This table gives calculated values of the energy above the bulk and band gap for 8 sheets that contain antimony. All calculations were carried out with PBE+D3(BJ) in VASP 6.6.1.

\begin{tabular}{lrrr}
\hline
crystal & form & energy above the bulk (J/m²) & band gap (eV) \\
\hline
InSb & 3 layers & 0.89 & 0.000 \\
Sb2S2O & single layer & 0.65 & 0.277 \\
Sb4Te3Se2S & 3 layers & 0.49 & 0.000 \\
ScSb3Te4Se2 & 2 layers & 0.47 & 0.294 \\
GaSb2AsP2 & single layer & 0.47 & 0.521 \\
VSbC2 & single layer & 0.44 & 0.609 \\
BiSbSe3 & 3 layers & 0.42 & 0.260 \\
SbBrO & 2 layers & 0.32 & 1.597 \\
\hline
\end{tabular}

At the top of the range for energy above the bulk is InSb, with 0.89 J/m². At the bottom is SbBrO, with 0.32 J/m². There is a general tendency for the band gap to fall as the energy above the bulk rises: a higher energy above the bulk mostly goes with a smaller band gap. Compare GaSb2AsP2 with BiSbSe3: GaSb2AsP2 has the higher energy above the bulk (0.47 J/m² against 0.42 J/m²) but the larger band gap (0.521 eV against 0.260 eV).